**Elemental crystals: elastic constant C11 and mean nearest-neighbour distance**

The table lists the elastic constant C11 and mean nearest-neighbour distance of 12 elemental crystals, all calculated with SevenNet-l3i5 in SevenNet.

| crystal | structure | C11 (GPa) | mean nearest-neighbour distance (Å) |
|---|---|---|---|
| Sr | fcc | 14.24 | 4.2632 |
| In | fcc | 29.82 | 3.3933 |
| Sn | diamond | 34.68 | 2.8812 |
| Nb | bcc | 228.06 | 2.8759 |
| Ag | bcc | 78.25 | 2.8683 |
| Se | Pm-3m | 99.01 | 2.8277 |
| Pd | fcc | 203.94 | 2.7964 |
| Rh | fcc | 347.19 | 2.7207 |
| Ru | fcc | 393.59 | 2.7039 |
| Ge | diamond | 92.50 | 2.4897 |
| Fe | bcc | 134.69 | 2.4617 |
| C | diamond | 811.51 | 1.5463 |

The elastic constant C11 ranges from 14.24 GPa for Sr to 811.51 GPa for C. Crystals with a higher elastic constant C11 mostly have a smaller mean nearest-neighbour distance. Compare Nb and Ge. Although the elastic constant C11 of Nb is higher (228.06 GPa against 92.50 GPa), its mean nearest-neighbour distance (2.8759 Å) is larger than the 2.4897 Å of Ge. A further case runs counter to this pattern. Of the two, Rh has the higher elastic constant C11 (347.19 GPa, against 134.69 GPa for Fe), and still its mean nearest-neighbour distance is larger, with 2.7207 Å compared with 2.4617 Å.